We calculated the density, mean nearest-neighbour distance and band gap of 9 crystals of space group Amm2 that contain oxygen. The method was LDA, and the program was SIESTA 5.4.2. The results fill the table below. The mean atomic mass is not a calculated result. It follows directly from each formula.

```
crystal    mean atomic mass (u)  density (g/cm³)  mean nearest-neighbour distance (Å)  band gap (eV)
Ba2ZrTiO6                 50.97              6.3                               2.1132          2.631
RbNbO3                    45.27              5.8                               2.0972          1.680
Sr2TaBiO6                 66.12              6.9                               2.0757          1.199
CaSnO3                    41.36              5.2                               2.0640          1.179
ZrHf2NbO8                 55.76              8.8                               2.0568          0.000
SrCaRu2O6                 42.58              6.4                               2.0517          0.000
CaZn3O4                   37.53              4.8                               1.9548          1.384
WMoO5                     51.40              6.6                               1.8874          0.000
TiWO5                     44.53              5.8                               1.8724          0.000
```

CaSnO3 and ZrHf2NbO8 have nearly the same mean nearest-neighbour distance, 2.0640 Å and 2.0568 Å. Their band gap differs clearly, though: 1.179 eV against 0.000 eV. Sort the crystals by mean nearest-neighbour distance, and the band gap mostly climbs along with it. Not every crystal fits. CaSnO3 has a larger mean nearest-neighbour distance than CaZn3O4, 2.0640 Å against 1.9548 Å. Yet its band gap is smaller, 1.179 eV against 1.384 eV.

Not every crystal here may be possible to make. Calculations of this kind cannot settle that, and some of these crystals exist only on paper.